This table shows the maximum gap near the Fermi level and change in volume per atom of 10 point defects in crystals that contain cadmium. None of the values is measured: all were calculated in VASP 6.6.1 with PBE.

| crystal | crystal structure | defect | max. gap near the Fermi level (eV) | change in volume (%) |
|---|---|---|---|---|
| ZnCd5Se5S | Pm | 10% Al | 0.535 | -0.65 |
| CdS | zinc blende | P-doped, cell of 32 atoms | 0.891 | 0.05 |
| MgZn3CdO5 | R3m | Ga-doped, cell of 40 atoms | 0.450 | -1.18 |
| Zn4CdS5 | R3m | 6.67% N | 1.528 | -3.42 |
| CdSbS2Cl | Pnma | 25% Se | 1.211 | 0.22 |
| ZnCd2HgTe4 | I-4 | Bi-doped, cell of 32 atoms | 0.495 | 2.63 |
| ZrCdB2O6 | R-3 | Si-doped, cell of 40 atoms | 2.445 | 1.76 |
| Mg2ZnCd3Te6 | C222 | 16.7% Sb | 0.957 | -0.23 |
| MgGa4CdO8 | F-43m | 25% Sn | 1.517 | 7.83 |
| Mg2Zn3CdS6 | P3m1 | Bi-doped, cell of 36 atoms | 1.173 | 2.11 |

The change in volume per atom ranges from -3.42 % for Zn4CdS5 with 6.67% N to 7.83 % for MgGa4CdO8 with 25% Sn. In this table the change in volume per atom and the maximum gap near the Fermi level show no clear relation to each other. The mean change in volume per atom is 2.80 % for the 3 crystals that contain oxygen, and 0.10 % for those that do not.